For each of 11 lead-doped crystals, the table lists the distance to the site's neighbours, maximum atomic spin moment and substitution energy. These are computed values, obtained with PBEsol as implemented in the unnamed plane-wave code.

| crystal | crystal structure | defect | mean distance to neighbours (Å) | max. spin moment of an atom (μB) | substitution energy (eV) |
|---|---|---|---|---|---|
| TaNO | C2/m | Pb-doped, cell of 48 atoms | 2.24 | 0.2 | 8.330 |
| CaAl2O4 | P2_1/m | Pb-doped, cell of 28 atoms | 2.25 | 0.2 | 7.775 |
| Al3GaO6 | Cm | Pb-doped, cell of 30 atoms | 2.29 | 0.1 | 6.920 |
| VO2 | P4_2/mnm | Pb-doped, cell of 24 atoms | 2.19 | 0.9 | 5.377 |
| Lu3GaO6 | R-3 | Pb-doped, cell of 40 atoms | 2.27 | 0.1 | 4.446 |
| TaAlCo2 | Heusler | Pb-doped, cell of 32 atoms | 2.65 | 1.0 | 2.853 |
| Al2CoAg | P4/mmm | Pb-doped, cell of 32 atoms | 2.65 | 0.6 | 2.485 |
| ScInSi2O7 | C2 | Pb-doped, cell of 44 atoms | 2.35 | 0.1 | 2.220 |
| Ga2S3 | Cc | Pb-doped, cell of 30 atoms | 2.70 | 0.2 | 2.051 |
| TiBr3 | – | Pb-doped, sheet, cell of 32 atoms | 2.92 | 0.8 | 1.626 |
| GaInSe2 | – | Pb-doped, sheet, cell of 32 atoms | 2.85 | 0.1 | 1.278 |

If one sorts the crystals by distance to the site's neighbours, the substitution energy mostly moves the other way: a larger distance to the site's neighbours tends to come with a lower substitution energy. Compare Pb-doped CaAl2O4 with Pb-doped VO2. The distance to the site's neighbours of Pb-doped CaAl2O4 is larger (2.25 Å against 2.19 Å), while its substitution energy is higher (7.775 eV against 5.377 eV), contrary to the tendency. No crystal in the table exceeds the substitution energy of Pb-doped TaNO, which is 8.330 eV, and none falls below that of Pb-doped GaInSe2, which is 1.278 eV.

All defects considered here are neutral. Their energies refer to atoms exchanged with the pure elements.